### Films that contain silicon, surface energy and mean nearest-neighbour distance

The table below gives surface energy and mean nearest-neighbour distance for 8 films that contain silicon, all calculated with SevenNet-0 using SevenNet 0.13.0.

```
crystal         crystal structure    film  surface energy (J/m²)  mean nearest-neighbour distance (Å)
SiGeO4(001)                  P2_1  14.3 Å                    1.4                                1.653
Si3N4(0001)                P6_3/m   7.3 Å                    2.7                                1.678
Si3SnC2(11-20)               P3m1   5.3 Å                    0.3                                1.957
Si3Ge2C(11-20)               P3m1   5.4 Å                    0.5                                2.132
NiSi(100)                    Pnma   5.1 Å                    1.7                                2.324
Pt2SiGe(100)               Pmn2_1   5.5 Å                    0.9                                2.393
Cr2WSi6(001)                 C222   6.4 Å                    1.6                                2.469
MoSiGe(100)                  I4mm   6.5 Å                    1.3                                2.583
```

The largest mean nearest-neighbour distance in the table belongs to MoSiGe(100) (2.583 Å), the smallest to SiGeO4(001) (1.653 Å). Between mean nearest-neighbour distance and surface energy there is no clear pattern in this table.